Here we compare 10 crystals of three elements in terms of their shear modulus and elastic constant C33. The values were computed with PET-OMAD-S, using UPET.

| crystal | shear modulus (GPa) | C33 (GPa) |
|---|---|---|
| CrWO6 (P4/mbm) | 97.5 | 574.74 |
| ScAuO2 (R-3m) | 38.4 | 373.67 |
| Ni2NF (P-4m2) | 45.7 | 348.02 |
| Nb3CN (R3m) | 75.8 | 345.97 |
| Zr2TaGe2 (P4/mbm) | 75.5 | 182.22 |
| Si5Ge4Sn3 (P3m1) | 31.6 | 132.02 |
| Ge4SeS7 (R3m) | 36.5 | 121.54 |
| GaAlSb2 (P-4m2) | 27.9 | 73.44 |
| K2Na3Cl5 (I4/mmm) | 11.7 | 47.56 |
| CaSc2Si2 (P4mm) | 9.8 | 41.66 |

There is a general tendency for the shear modulus to be higher where the elastic constant C33 is higher. A counterexample is provided by ScAuO2 and Nb3CN. With an elastic constant C33 of 373.67 GPa, ScAuO2 lies above Nb3CN at 345.97 GPa, but its shear modulus, at 38.4 GPa, is lower than the 75.8 GPa found for Nb3CN. The shear modulus spans a range from 9.8 GPa for CaSc2Si2 to 97.5 GPa for CrWO6.